Calculated net spin moment per atom, Fermi velocity and density of states near the Fermi level for crystals that contain palladium

For 14 crystals that contain palladium, the net spin moment per atom, Fermi velocity and density of states near the Fermi level were calculated with LDA in Quantum ESPRESSO 7.5. The results are given below. Geometries come from a prior relaxation with PBEsol. The column for mean atomic mass is derived from the formula of each crystal and involves no calculation.

| crystal | mean atomic mass (u) | net moment per atom (μB) | mean Fermi velocity (×10⁵ m/s) | DOS within 0.2 eV of the Fermi level (states/eV per atom) |
|---|---|---|---|---|
| MnPd2Ge (Heusler) | 85.1 | 1.001 | 5.3 | 0.5 |
| MnPd2Sb (Heusler) | 97.4 | 1.048 | 5.2 | 0.5 |
| FePd (P4/mmm) | 81.1 | 1.608 | 4.8 | 0.7 |
| Fe2PdPt (I4/mmm) | 103.3 | 1.609 | 4.4 | 0.7 |
| Fe2PdPt (Cmmm) | 103.3 | 1.601 | 4.3 | 0.7 |
| FeCoPdPt (Pmmm) | 104.1 | 1.369 | 3.6 | 0.8 |
| CoPd (P4/mmm) | 82.7 | 1.111 | 3.3 | 1.3 |
| Co3Pd (P4/mmm) | 70.8 | 1.343 | 3.1 | 1.1 |
| Co2NiPd (Cmmm) | 70.7 | 1.131 | 3.1 | 1.2 |
| FeNiPdPt (Pmmm) | 104.0 | 1.149 | 3.0 | 0.9 |
| FeNiPdPt (P2/m) | 104.0 | 1.089 | 2.9 | 1.1 |
| CoNi2Pd (P-6m2) | 70.7 | 0.839 | 2.8 | 1.2 |
| Ni2PdPt (R3m) | 104.7 | 0.472 | 2.7 | 1.6 |
| Ni3Pd (R-3m) | 70.6 | 0.576 | 2.5 | 1.7 |

As a rule, the density of states near the Fermi level falls as the Fermi velocity rises, although individual crystals deviate. Compare CoPd and FeNiPdPt (P2/m): the Fermi velocity is 3.3 ×10⁵ m/s for CoPd and 2.9 ×10⁵ m/s for FeNiPdPt (P2/m), so CoPd has the higher Fermi velocity. Its density of states near the Fermi level is nevertheless higher, at 1.3 states/eV per atom against 1.1 states/eV per atom. Averaged over the 6 crystals that contain nickel, the density of states near the Fermi level is 1.3 states/eV per atom. For the rest of the table the mean is 0.8 states/eV per atom.

Some of these crystals exist only on paper. Calculations of this kind do not tell whether all of them can be made.